Distance to the site's neighbours and change in volume per atom, niobium-doped crystals that contain nitrogen

Calculated distance to the site's neighbours and change in volume per atom of 9 niobium-doped crystals that contain nitrogen. Method SevenNet-0, program SevenNet.

\begin{tabular}{lrrrr}
\hline
crystal & crystal structure & defect & mean distance to neighbours (Å) & change in volume (\%) \\
\hline
Zr2Hf3N5 & R-3m & Nb-doped, cell of 30 atoms & 2.3373 & -0.57 \\
Zr2CN & R-3m & Nb-doped, cell of 28 atoms & 2.3123 & -0.88 \\
Zr2Hf2N3 & R3m & Nb-doped, cell of 28 atoms & 2.2586 & -0.35 \\
TaWMoN3 & R3 & Nb-doped, cell of 24 atoms & 2.2501 & 0.66 \\
WN & P6\_3/mmc & Nb-doped, cell of 32 atoms & 2.2482 & 0.25 \\
HfN & zinc blende & Nb-doped, cell of 32 atoms & 2.2479 & -0.33 \\
Hf2Ti2C3N & R-3m & Nb-doped, cell of 32 atoms & 2.2349 & 0.55 \\
MoN & P6\_3/mmc & Nb-doped, cell of 32 atoms & 2.2108 & 0.37 \\
VWN2 & Imm2 & Nb-doped, cell of 32 atoms & 2.2105 & 1.57 \\
\hline
\end{tabular}

Crystals with a larger change in volume per atom mostly have a smaller distance to the site's neighbours. An exception is Nb-doped TaWMoN3: its change in volume per atom is larger than that of Nb-doped HfN (0.66 % against -0.33 %), yet its distance to the site's neighbours is larger (2.2501 Å against 2.2479 Å). Crystals that contain zirconium (3 of them) average -0.60 % in change in volume per atom, against 0.51 % for the others.